### Electron affinity, band gap and ionisation energy of films that contain selenium

For 12 films that contain selenium, the table reports electron affinity, band gap and ionisation energy as obtained from calculations with HSE06. These calculations were carried out in VASP. All calculations start from structures that had been relaxed with PBE.

| crystal | crystal structure | film | electron affinity (eV) | band gap (eV) | ionisation energy (eV) |
|---|---|---|---|---|---|
| NaBiTeSe(11-20) | R3m | 6.5 Å | 3.89 | 1.19 | 5.075 |
| Sb4Te3Se3(010) | C2/m | 8.3 Å | 3.85 | 1.47 | 5.324 |
| PbSe(110) | rock salt | 13.2 Å | 3.58 | 1.50 | 5.087 |
| MgHg2Te2Se(100) | I-4m2 | 6.9 Å | 4.17 | 1.52 | 5.687 |
| Al4TeSeC2(11-20) | – | 7 Å, Se at the surface | 3.77 | 1.65 | 5.421 |
| Pb2TeSe(11-20) | R-3m | 4.5 Å | 3.32 | 1.91 | 5.228 |
| ZnCdHgSe3(11-20) | P3m1 | 6.4 Å | 4.08 | 2.07 | 6.152 |
| HgCdSe2(11-20) | P3m1 | 4.4 Å | 3.73 | 2.53 | 6.264 |
| ZnSe(110) | zinc blende | 16.2 Å | 3.72 | 2.61 | 6.330 |
| Cd2SeS(11-20) | R3m | 4.3 Å | 3.55 | 2.92 | 6.467 |
| LuYSe2F2(11-20) | R-3m | 4.0 Å | 3.26 | 3.71 | 6.965 |
| Zn2SeS(11-20) | P3m1 | 3.9 Å | 2.88 | 3.97 | 6.846 |

At 4.17 eV, the electron affinity of MgHg2Te2Se(100) is the largest in the set. At 2.88 eV, that of Zn2SeS(11-20) is the smallest. In most cases, a larger band gap goes with a smaller electron affinity. ZnCdHgSe3(11-20) runs against this tendency when compared with PbSe(110). Its band gap is larger, with 2.07 eV as opposed to 1.50 eV. Its electron affinity, however, is larger, with 4.08 eV as opposed to 3.58 eV. ZnSe(110) likewise breaks the pattern relative to Pb2TeSe(11-20). It has the larger band gap of the two, 2.61 eV compared with 1.91 eV. Its electron affinity is nonetheless larger, 3.72 eV compared with 3.32 eV. Crystals that contain mercury number 3 in this table. Their mean electron affinity is 3.99 eV, compared with 3.54 eV for the others.